Calculated values of elastic constant C12, density and longitudinal speed of sound across crystals of space group P4/mmm

The table below lists the elastic constant C12, density and longitudinal speed of sound of 14 crystals of space group P4/mmm, calculated with PBEsol in the unnamed plane-wave code.

| crystal | C12 (GPa) | density (g/cm³) | longitudinal speed of sound (km/s) |
|---|---|---|---|
| TiSF2 | 16 | 2.825 | 7.8 |
| Sc3GaN4 | 76 | 5.014 | 9.1 |
| YScN2 | 94 | 5.236 | 8.5 |
| SrTi2SnO6 | 116 | 5.589 | 7.7 |
| GaAlN2 | 28 | 5.840 | 9.2 |
| NbAl5Ni4 | 127 | 6.085 | 6.7 |
| Ti3Ni2Mo | 164 | 7.126 | 5.8 |
| HfMoSi4 | 124 | 7.414 | 6.9 |
| NaLaPb2O6 | 61 | 7.479 | 5.0 |
| HfZn2Al | 74 | 8.799 | 5.0 |
| CaPd5Se | 119 | 9.312 | 4.5 |
| TiAlW2 | 173 | 11.907 | 5.1 |
| Hf2TaNbC4 | 192 | 12.213 | 6.9 |
| AlIr2W | 126 | 17.605 | 5.5 |

The highest longitudinal speed of sound in the table belongs to GaAlN2, at 9.2 km/s, and the lowest to CaPd5Se, at 4.5 km/s. The density and the longitudinal speed of sound broadly move in opposite directions: crystals with a higher density mostly show a lower longitudinal speed of sound. The tendency does not hold for Hf2TaNbC4 and NaLaPb2O6. The density is 12.213 g/cm³ for Hf2TaNbC4 and 7.479 g/cm³ for NaLaPb2O6, while the longitudinal speed of sound is 6.9 km/s and 5.0 km/s respectively, so the longitudinal speed of sound of Hf2TaNbC4 is higher. The mean longitudinal speed of sound is 8.9 km/s among the 3 crystals that contain nitrogen and 6.1 km/s among the rest. HfMoSi4 and NaLaPb2O6 have almost the same density (7.414 g/cm³ and 7.479 g/cm³) but clearly different values of longitudinal speed of sound (6.9 km/s and 5.0 km/s).